Computed density and mean nearest-neighbour distance of crystals that contain silicon

In this experiment 17 crystals that contain silicon were calculated with LDA in CP2K 2026.2, and their density and mean nearest-neighbour distance are set out below. Only the mean atomic mass is not a computed value. It is given by the formula of each crystal.

| crystal | mean atomic mass (u) | density (g/cm³) | mean nearest-neighbour distance (Å) |
|---|---|---|---|
| SiGe (P1) | 50 | 4.509 | 2.37 |
| SiS2 (Pa-3) | 31 | 3.384 | 2.31 |
| Si2Ge3Sn2C (Cmm2) | 65 | 5.312 | 2.21 |
| SiGe3 (P-3m1) | 61 | 4.825 | 2.39 |
| AlSiS (R-3m) | 29 | 2.345 | 2.31 |
| SiGe (C2/m) | 50 | 4.059 | 2.35 |
| Si2GeSn (P31m) | 62 | 4.454 | 2.41 |
| Cu2SiS3 (Cmc2_1) | 42 | 4.177 | 2.15 |
| Si5Ge (P-3m1) | 36 | 2.966 | 2.34 |
| CoNiSi4 (R-3m) | 38 | 5.163 | 2.27 |
| SiGe7 (R3) | 67 | 5.723 | 2.42 |
| SiGe2Sn (R3m) | 73 | 5.096 | 2.44 |
| Mg2SiO4 (spinel) | 20 | 3.608 | 1.77 |
| SiGe3 (P2_1/m) | 61 | 4.823 | 2.38 |
| SiGeN2 (I-42d) | 32 | 4.556 | 1.89 |
| CaSiAs2 (I-42d) | 55 | 3.973 | 2.47 |
| Si7Ge (Amm2) | 34 | 2.821 | 2.34 |

Sorting the table by mean nearest-neighbour distance shows the mean atomic mass increasing for the most part. SiGe (P1) and Si2Ge3Sn2C do not fit the pattern. With 2.37 Å, SiGe (P1) has a larger mean nearest-neighbour distance than Si2Ge3Sn2C with 2.21 Å, yet the mean atomic mass of SiGe (P1) (50 u) is lower than that of Si2Ge3Sn2C (65 u). The volumes from LDA are typically a little too small, and the densities therefore a little too large.